We report the bulk modulus, c-axis thermal expansion coefficient at 300 K and volume per atom of 8 crystals that contain beryllium, calculated at the PET-OMAD-S level with UPET.

| crystal | structure | bulk modulus (GPa) | c-axis thermal expansion coefficient at 300 K (×10⁻⁶/K) | volume per atom (Å³) |
|---|---|---|---|---|
| LiBeP | P4/nmm | 58.67 | 25.6 | 12.76 |
| ZnBeCdTe3 | P3m1 | 46.98 | 20.4 | 27.99 |
| CaBe2As2 | P-3m1 | 71.86 | 11.4 | 17.27 |
| K4BeP2 | R-3m | 17.94 | 11.0 | 31.27 |
| ZnBeS2 | P-4m2 | 84.03 | 6.8 | 16.57 |
| BeTe | wurtzite | 59.07 | 5.4 | 22.12 |
| BeO | wurtzite | 209.39 | 3.4 | 6.88 |
| ZrBeSi | P6_3/mmc | 132.04 | -2.9 | 14.24 |

Among all entries, K4BeP2 has the largest volume per atom at 31.27 Å³, while BeO has the smallest at 6.88 Å³. In general, bulk modulus falls as volume per atom rises in this set. An exception is CaBe2As2, whose volume per atom of 17.27 Å³ exceeds that of LiBeP (12.76 Å³), yet whose bulk modulus (71.86 GPa) is higher than that of LiBeP (58.67 GPa).